The table below lists the density, minimum optical phonon frequency and maximum zone-centre phonon frequency without LO shift of 10 crystals that contain nickel, all calculated with CHGNet 0.3.0 in the chgnet package.

| crystal | density (g/cm³) | min. optical phonon at Γ (cm⁻¹) | max. phonon at Γ, no LO shift (cm⁻¹) |
|---|---|---|---|
| CoNi (P4/mmm) | 9.054 | 156.4 | 237 |
| NiCu (P4/mmm) | 9.034 | 152.9 | 217 |
| NiRu (P4/mmm) | 10.762 | 135.0 | 181 |
| NiCu3 (Cu3Au type) | 9.022 | 133.4 | 207 |
| MnAlNi2 (Heusler) | 6.861 | 122.4 | 219 |
| FeNi2 (I4/mmm) | 8.828 | 117.2 | 201 |
| Ni3Si (Cu3Au type) | 7.932 | 111.7 | 247 |
| InNi2SbO6 (R3) | 6.510 | 107.5 | 575 |
| BaNi3O4 (Cmmm) | 5.176 | −58.9 | 584 |
| Na2Ni3SbO8 (R-3m) | 4.747 | −205.4 | 584 |

Of all the crystals in the table, NiRu has the highest density, at 10.762 g/cm³, and Na2Ni3SbO8 the lowest density, at 4.747 g/cm³. The minimum optical phonon frequency follows the density fairly well here. In most pairs of crystals, the one with the higher density also has the higher minimum optical phonon frequency. NiRu and CoNi are an example that does not fit. Although the density of NiRu is higher (10.762 g/cm³, versus 9.054 g/cm³ for CoNi), its minimum optical phonon frequency is lower (135.0 cm⁻¹, versus 156.4 cm⁻¹).

The phonon frequencies in the table include negative values. By convention these represent imaginary frequencies, which indicate that this form of the structure is not stable.